# Computed effective hole mass and mean nearest-neighbour distance: crystals that contain oxygen

In this example we computed the effective hole mass and mean nearest-neighbour distance of 10 crystals that contain oxygen. Every calculation used LDA and was run in SIESTA 5.4.2.

```
crystal             hole mass (mₑ)  mean nearest-neighbour distance (Å)
Sn5PbO8 (P-1)                1.022                               2.0970
PbZrO3 (P4mm)                0.541                               2.1343
BaTaNO2 (P4mm)               0.468                               2.1255
ScZn3InO6 (R3m)              1.531                               1.9665
CdSnO2 (P4mm)                0.757                               2.1980
Mg2Zn3Cd3O8 (P3m1)           0.677                               1.9852
TiO2 (fluorite)              0.577                               2.0541
SrTaNO2 (P4mm)               0.544                               2.0877
AlGa2InO6 (R3)               1.601                               1.9254
TaNbAl2O8 (Cm)               2.658                               1.8502
```

The largest mean nearest-neighbour distance in the table belonged to CdSnO2, with 2.1980 Å, and the smallest to TaNbAl2O8, with 1.8502 Å. The mean nearest-neighbour distance and the effective hole mass tended to move in opposite directions. Crystals whose mean nearest-neighbour distance was larger mostly had an effective hole mass that was smaller. The trend did not hold for every pair. CdSnO2 had the larger mean nearest-neighbour distance (2.1980 Å against 2.0877 Å), yet its effective hole mass (0.757 mₑ) was larger than that of SrTaNO2 (0.544 mₑ).

A calculation of this kind could not tell us whether all of these crystals can be made. Several of them exist only on paper.